These 10 crystals of space group Pm that contain phosphorus are listed with their formation energy and density, which we calculated with PBE in VASP.

<table>
<tr><th>crystal</th><th>formation energy (eV/atom)</th><th>density (g/cm³)</th></tr>
<tr><td>ZrHfAs2P2</td><td>-0.8718</td><td>7.4</td></tr>
<tr><td>Rb2Cd8As5P</td><td>-0.2386</td><td>5.5</td></tr>
<tr><td>In5BSbAs4P</td><td>0.0104</td><td>5.3</td></tr>
<tr><td>Ga2In4AsP5</td><td>-0.2700</td><td>4.6</td></tr>
<tr><td>K2CdPbSbP</td><td>-0.2661</td><td>4.2</td></tr>
<tr><td>AlGaIn2P4</td><td>-0.3523</td><td>4.0</td></tr>
<tr><td>Ga2BP3</td><td>-0.2320</td><td>3.8</td></tr>
<tr><td>Al2InBP4</td><td>-0.2748</td><td>3.2</td></tr>
<tr><td>Si3Ge3P8</td><td>0.1184</td><td>3.0</td></tr>
<tr><td>Al8GaInP10</td><td>-0.5579</td><td>2.8</td></tr>
</table>

The density spans from Al8GaInP10, at 2.8 g/cm³, to ZrHfAs2P2, at 7.4 g/cm³. Plot formation energy against density for this set and you get a scatter without an obvious trend. The 4 crystals that contain arsenic have a mean density of 5.7 g/cm³. For the others it is 3.5 g/cm³.

These results do not settle whether every crystal here can be made. Some of them are only known on paper.